Using PBEsol in VASP 6.6.1, maximum atomic spin moment and gap between filled and empty levels were calculated for 6 point defects in crystals that contain sulfur, and the table gives the results.

```
crystal    crystal structure                                             defect  max. spin moment of an atom (μB)  gap between filled and empty levels (eV)
ZnS              zinc blende                 Zn-on-S antisite, cell of 32 atoms                               0.3                                      0.00
BaS                rock salt                         As-doped, cell of 32 atoms                               0.3                                      0.00
CdHgS2                    Cm  25% Mn, +0.8% biaxial strain in the (10-10) plane                               4.2                                      0.00
CdSbS2Br                C2/m                                           16.7% Si                               0.2                                      0.10
Mg2CdSe2S             Cmc2_1                                           8.33% As                               0.3                                      0.30
BaHfSO2                 P4mm                         Fe-doped, cell of 40 atoms                               2.9                                      0.56
```

Here, knowing the maximum atomic spin moment of a crystal says little about its gap between filled and empty levels.